### Calculated elastic constant C11 and Poisson's ratio for crystals that contain vanadium

Below are 11 crystals that contain vanadium. For each, the table gives elastic constant C11 and Poisson's ratio as calculated with SevenNet-l3i5 in SevenNet.

```
crystal      structure  C11 (GPa)  Poisson's ratio
V6AlIn            Pm-3      160.6             0.41
VNiSi     half-Heusler      318.3             0.41
V6FePt            Pm-3      284.6             0.38
V6AlAs            Pm-3      222.0             0.37
VCo3N            Pm-3m      297.4             0.37
V3Si             Pm-3n      249.0             0.36
VGaSi2O8         I-4m2      370.4             0.35
Nb2VCN2           I4mm      414.7             0.31
VAl3O6             R-3      383.3             0.30
Ta2VN3             R32      407.1             0.29
TiVCN           P4/mmm      460.4             0.28
```

TiVCN has the highest elastic constant C11 in the table, 460.4 GPa. V6AlIn has the lowest elastic constant C11, 160.6 GPa. A higher elastic constant C11 mostly goes with a lower Poisson's ratio in this table. VNiSi goes against this: its elastic constant C11 is higher than that of V6AlAs (318.3 GPa against 222.0 GPa), yet its Poisson's ratio is higher (0.41 against 0.37). Crystals that contain nitrogen number 4. On average their elastic constant C11 is 394.9 GPa. For the remaining crystals it is 284.0 GPa.